## The mean nearest-neighbour distance, shear modulus and formation energy of crystals that contain boron

We collect here the mean nearest-neighbour distance, shear modulus and formation energy of 12 crystals that contain boron. PET-OMat-S calculations in UPET provide every value.

```
crystal        structure  mean nearest-neighbour distance (Å)  shear modulus (GPa)  formation energy (eV/atom)
FeCuBC              Amm2                                1.856                 60.3                      0.3616
In2BSb3             Imm2                                2.504                 26.1                      0.1840
AlInB6Sb4P4           Cm                                2.069                 37.8                      0.1834
AlInBSb3              Cc                                2.471                 29.4                      0.1590
In4B4AsP3N4         P3m1                                1.830                 70.2                     -0.1387
In5BP6                Cm                                2.319                 37.7                     -0.1430
Fe3OsB4               Pm                                1.983                108.5                     -0.2436
Fe2CoNiB2             Cm                                2.124                107.4                     -0.2613
BP           zinc blende                                1.968                149.4                     -0.4227
Al4B4P3N5             Pm                                1.779                 98.0                     -0.5115
ScAl2B5N8             Cm                                1.661                114.8                     -0.8921
Ca3LiMgB3N6         R-3m                                1.732                 65.7                     -1.1138
```

On the whole, the formation energy falls as the shear modulus rises: where the shear modulus is higher, the formation energy is mostly lower. Compare Fe3OsB4 with Ca3LiMgB3N6: the shear modulus of Fe3OsB4, 108.5 GPa, exceeds that of Ca3LiMgB3N6, 65.7 GPa, yet the formation energy of Fe3OsB4, -0.2436 eV/atom, is higher than the -1.1138 eV/atom of Ca3LiMgB3N6. In2BSb3 has the lowest shear modulus of the set and BP the highest, with 26.1 GPa and 149.4 GPa.